# Table of volume per atom, band gap and formation energy for crystals that contain barium

Listed here are 7 crystals that contain barium with their volume per atom, band gap and formation energy, calculated at the PBEsol level using Quantum ESPRESSO. I obtained the mean atomic mass from the formula, not from the calculations.

```
crystal     structure  volume per atom (Å³)  mean atomic mass (u)  band gap (eV)  formation energy (eV/atom)
BaCaZr2O6      P4/mmm                14.195                 45.59           3.22                      −3.301
Ba3SrNb2O9      P-3m1                15.426                 55.29           3.02                      −2.997
BaSrPb2O6      P4/mmm                15.380                 73.53           0.00                      −1.727
Cs2BaSnI6        P4/m                49.520                128.33           1.51                      −1.479
BaCaCu4O4       I-4m2                14.694                 49.56           1.49                      −1.369
BaAlCuH6        F-43m                11.391                 25.99           0.00                      −0.178
BaTiGaIr        F-43m                18.951                111.78           0.00                       0.122
```

Crystals with a larger volume per atom mostly have a higher mean atomic mass as well. Ba3SrNb2O9 does not fit this tendency: its volume per atom is larger than that of BaSrPb2O6 (15.426 Å³ against 15.380 Å³), yet its mean atomic mass is lower (55.29 u against 73.53 u). Crystals that contain oxygen, of which there are 4, average 14.924 Å³ in volume per atom, while the others average 26.621 Å³. Calculations with PBEsol generally give band gaps below the measured values.